Below are 9 tellurium vacancies with their maximum shift of a host atom, outward shift of the neighbours and defect formation energy. The values come from LDA calculations run in VASP.

| crystal | crystal structure | defect | max. shift of a host atom (Å) | mean outward shift of neighbours (Å) | defect formation energy (eV) |
|---|---|---|---|---|---|
| Sb4Te3S3 | C2/m | Te vacancy (3-fold site), cell of 29 atoms | 0.449 | -0.14 | 1.331 |
| GaAuTe2 | P3m1 | Te vacancy (next to 1 Au and 3 Ga), cell of 35 atoms | 0.806 | -0.48 | 1.411 |
| PdTeSe | P3m1 | Te vacancy, cell of 26 atoms | 0.086 | 0.01 | 2.005 |
| Cd3TeS2 | P3m1 | Te vacancy, −3% biaxial strain in the (0001) plane, cell of 23 atoms | 0.649 | -0.32 | 1.159 |
| MgTe | zinc blende | Te vacancy, cell of 31 atoms | 0.408 | -0.41 | 1.801 |
| BiSb3Te6 | – | Te vacancy (site 3 of 6), sheet, cell of 19 atoms | 0.304 | -0.15 | 1.832 |
| ScSnSbTe4 | – | Te vacancy (next to 3 Sb), sheet, cell of 27 atoms | 0.177 | -0.16 | 1.519 |
| GeBiSbTe4 | – | Te vacancy (next to 3 Bi and 3 Ge), sheet, cell of 27 atoms | 0.208 | -0.08 | 1.607 |
| PdPTe | Cm | Te vacancy, cell of 23 atoms | 0.226 | -0.01 | 1.512 |

Crystals with a larger maximum shift of a host atom tend to have a smaller outward shift of the neighbours. Compare the Te vacancy in Sb4Te3S3 with the Te vacancy in ScSnSbTe4. With 0.449 Å against 0.177 Å, the Te vacancy in Sb4Te3S3 has the larger maximum shift of a host atom. Its outward shift of the neighbours, however, is larger, at -0.14 Å against -0.16 Å. Among these crystals, the Te vacancy in GaAuTe2 has the largest maximum shift of a host atom (0.806 Å) and the Te vacancy in PdTeSe the smallest maximum shift of a host atom (0.086 Å).